Crystals of space group P-3m1: volume per atom, formation energy and density

The table lists the volume per atom, formation energy and density of 9 crystals of space group P-3m1. All values were calculated with r2SCAN in VASP 6.6.1.

| crystal | volume per atom (Å³) | formation energy (eV/atom) | density (g/cm³) |
|---|---|---|---|
| Sr2CaSe3 | 29.339 | -2.3486 | 4.266 |
| ZnCd2TeSe2 | 23.222 | -0.4762 | 6.862 |
| Sr3SeO2 | 21.190 | -2.6488 | 4.883 |
| Ca3SeO2 | 17.454 | -2.7446 | 3.666 |
| Li6Br3N | 16.096 | -1.3117 | 3.047 |
| Sc3C2Br | 15.876 | -1.1366 | 4.163 |
| PdIr5 | 14.377 | 0.0359 | 20.550 |
| YIn5N6 | 12.996 | -0.2969 | 7.954 |
| Cu2Rh | 12.452 | 0.0340 | 10.223 |

In this table, the volume per atom mostly falls as the formation energy rises. A few crystals may depart from this. Sr2CaSe3 and Ca3SeO2 run against this trend. Sr2CaSe3 has the higher formation energy (-2.3486 eV/atom against -2.7446 eV/atom). Yet its volume per atom is larger, at 29.339 Å³ against 17.454 Å³.